## Exercise: density of states near the Fermi level, surface energy, work function and band gap for a set of films with (010) faces

The table below listed the density of states near the Fermi level, surface energy, work function and band gap of 18 films with (010) faces, all calculated with r2SCAN in GPAW.

```json
[
  {"crystal": "Al2GaInTe3Se(010)", "crystal structure": "Immm", "film": "14.6 Å", "DOS within 0.2 eV of the Fermi level (states/eV per atom)": 0.418, "surface energy (J/m²)": 0.28, "work function (eV)": 4.19, "band gap (eV)": 0.000},
  {"crystal": "Cu2GeSe3(010)", "crystal structure": "Imm2", "film": "11.7 Å", "DOS within 0.2 eV of the Fermi level (states/eV per atom)": 0.104, "surface energy (J/m²)": 0.33, "work function (eV)": 4.78, "band gap (eV)": 0.000},
  {"crystal": "TiGe2(010)", "crystal structure": "Fddd", "film": "8.5 Å", "DOS within 0.2 eV of the Fermi level (states/eV per atom)": 0.481, "surface energy (J/m²)": 1.34, "work function (eV)": 4.51, "band gap (eV)": 0.000},
  {"crystal": "TaNb3O8(010)", "crystal structure": "Cmmm", "film": "3.5 Å", "DOS within 0.2 eV of the Fermi level (states/eV per atom)": 0.538, "surface energy (J/m²)": 1.34, "work function (eV)": 5.50, "band gap (eV)": 0.000},
  {"crystal": "TiPdSi2(010)", "crystal structure": "P2_1/m", "film": "5.3 Å", "DOS within 0.2 eV of the Fermi level (states/eV per atom)": 0.574, "surface energy (J/m²)": 1.43, "work function (eV)": 4.52, "band gap (eV)": 0.000},
  {"crystal": "NiPdGe2(010)", "crystal structure": "Pmc2_1", "film": "6.0 Å", "DOS within 0.2 eV of the Fermi level (states/eV per atom)": 0.568, "surface energy (J/m²)": 1.53, "work function (eV)": 4.18, "band gap (eV)": 0.000},
  {"crystal": "TiIrSi2(010)", "crystal structure": "Pmc2_1", "film": "13.9 Å", "DOS within 0.2 eV of the Fermi level (states/eV per atom)": 0.569, "surface energy (J/m²)": 1.62, "work function (eV)": 4.71, "band gap (eV)": 0.000},
  {"crystal": "NiGe(010)", "crystal structure": "Pnma", "film": "6.9 Å", "DOS within 0.2 eV of the Fermi level (states/eV per atom)": 0.466, "surface energy (J/m²)": 1.62, "work function (eV)": 4.69, "band gap (eV)": 0.000},
  {"crystal": "TiAl2(010)", "crystal structure": "Pmmn", "film": "7.5 Å", "DOS within 0.2 eV of the Fermi level (states/eV per atom)": 0.697, "surface energy (J/m²)": 1.62, "work function (eV)": 4.02, "band gap (eV)": 0.000},
  {"crystal": "Ti2SiGe(010)", "crystal structure": "C2/m", "film": "9.1 Å", "DOS within 0.2 eV of the Fermi level (states/eV per atom)": 0.817, "surface energy (J/m²)": 1.63, "work function (eV)": 4.14, "band gap (eV)": 0.000},
  {"crystal": "HfTi2CN2(010)", "crystal structure": "Immm", "film": "4.4 Å", "DOS within 0.2 eV of the Fermi level (states/eV per atom)": 0.453, "surface energy (J/m²)": 1.66, "work function (eV)": 2.49, "band gap (eV)": 0.000},
  {"crystal": "HfTiSiGe(010)", "crystal structure": "P2_1/m", "film": "7.4 Å", "DOS within 0.2 eV of the Fermi level (states/eV per atom)": 0.582, "surface energy (J/m²)": 1.74, "work function (eV)": 3.78, "band gap (eV)": 0.000},
  {"crystal": "NiSi(010)", "crystal structure": "Pmmn", "film": "14.6 Å", "DOS within 0.2 eV of the Fermi level (states/eV per atom)": 0.301, "surface energy (J/m²)": 1.75, "work function (eV)": 4.92, "band gap (eV)": 0.000},
  {"crystal": "IrGe(010)", "crystal structure": "Pnma", "film": "5.3 Å", "DOS within 0.2 eV of the Fermi level (states/eV per atom)": 0.412, "surface energy (J/m²)": 1.76, "work function (eV)": 4.90, "band gap (eV)": 0.000},
  {"crystal": "HfTaNbC3(010)", "crystal structure": "Imm2", "film": "4.5 Å", "DOS within 0.2 eV of the Fermi level (states/eV per atom)": 0.358, "surface energy (J/m²)": 1.86, "work function (eV)": 3.10, "band gap (eV)": 0.000},
  {"crystal": "VWSi4(010)", "crystal structure": "Cmmm", "film": "7.8 Å", "DOS within 0.2 eV of the Fermi level (states/eV per atom)": 0.581, "surface energy (J/m²)": 2.38, "work function (eV)": 4.39, "band gap (eV)": 0.000},
  {"crystal": "TaNbP2(010)", "crystal structure": "Pmm2", "film": "14.9 Å", "DOS within 0.2 eV of the Fermi level (states/eV per atom)": 0.348, "surface energy (J/m²)": 2.82, "work function (eV)": 4.69, "band gap (eV)": 0.000},
  {"crystal": "ReW3(010)", "crystal structure": "Immm", "film": "8.9 Å", "DOS within 0.2 eV of the Fermi level (states/eV per atom)": 0.874, "surface energy (J/m²)": 3.38, "work function (eV)": 4.95, "band gap (eV)": 0.000}
]
```

Reading down the column, we found the highest surface energy for ReW3(010) (3.38 J/m²) and the lowest surface energy for Al2GaInTe3Se(010) (0.28 J/m²). Knowing the surface energy of a crystal in this set did not tell us much about its density of states near the Fermi level. For Ti2SiGe(010) and HfTi2CN2(010), the surface energy hardly differed (1.63 J/m² against 1.66 J/m²), yet the density of states near the Fermi level was 0.817 states/eV per atom for the first and 0.453 states/eV per atom for the second.